What follows is a table of 7 crystals of space group P4_132. The minimum optical phonon frequency, maximum zone-centre phonon frequency without LO shift and mean nearest-neighbour distance given for each were calculated in UPET 0.3.1 with PET-OMat-S.

| crystal | min. optical phonon at Γ (cm⁻¹) | max. phonon at Γ, no LO shift (cm⁻¹) | mean nearest-neighbour distance (Å) |
|---|---|---|---|
| V3Al2N | 154 | 577.42 | 2.20 |
| V3In2N | -79 | 440.57 | 2.31 |
| CaSi2 | 70 | 438.77 | 2.61 |
| NaSi2 | 86 | 436.38 | 2.63 |
| LaSi2 | 50 | 407.92 | 2.64 |
| SrSi2 | 80 | 403.97 | 2.69 |
| BaSi2 | 53 | 329.64 | 2.78 |

The largest mean nearest-neighbour distance in the table belongs to BaSi2 (2.78 Å), the smallest to V3Al2N (2.20 Å). Sorted by mean nearest-neighbour distance, the crystals stand in exactly the reverse order to that obtained by sorting them by maximum zone-centre phonon frequency without LO shift, without a single exception. Consider the series CaSi2 2.61 Å, SrSi2 2.69 Å, BaSi2 2.78 Å. One element is replaced by the next one down its group, and each time the mean nearest-neighbour distance increases. By convention, imaginary phonon frequencies are listed in the table as negative numbers. A structure with such a frequency is not stable in this form.